**Lattice parameter a and density of crystals of space group P6_3/mmc that contain antimony**

Quantum ESPRESSO 7.5 was used to calculate lattice parameter a and density at the PBE level for 10 crystals of space group P6_3/mmc that contain antimony, and the table reports the values obtained.

| crystal | a (Å) | density (g/cm³) |
|---|---|---|
| Na3Sb | 5.36 | 2.67 |
| CsHgSb | 4.96 | 5.97 |
| KHgSb | 4.89 | 5.56 |
| Ta2Sb | 4.85 | 13.89 |
| NaHgSb | 4.84 | 6.29 |
| AlSb | 4.71 | 4.27 |
| Li3Sb | 4.68 | 3.00 |
| PdSb | 4.64 | 7.46 |
| TiCuSb | 4.52 | 7.57 |
| LiBeSb | 4.11 | 3.91 |

No clear relation between lattice parameter a and density is seen in this table. The largest lattice parameter a in the table belongs to Na3Sb (5.36 Å), the smallest to LiBeSb (4.11 Å). KHgSb and Ta2Sb have nearly the same lattice parameter a (4.89 Å and 4.85 Å) but clearly different densities (5.56 g/cm³ and 13.89 g/cm³).

Volumes obtained with PBE are usually slightly larger than measured ones. The densities are correspondingly slightly too low.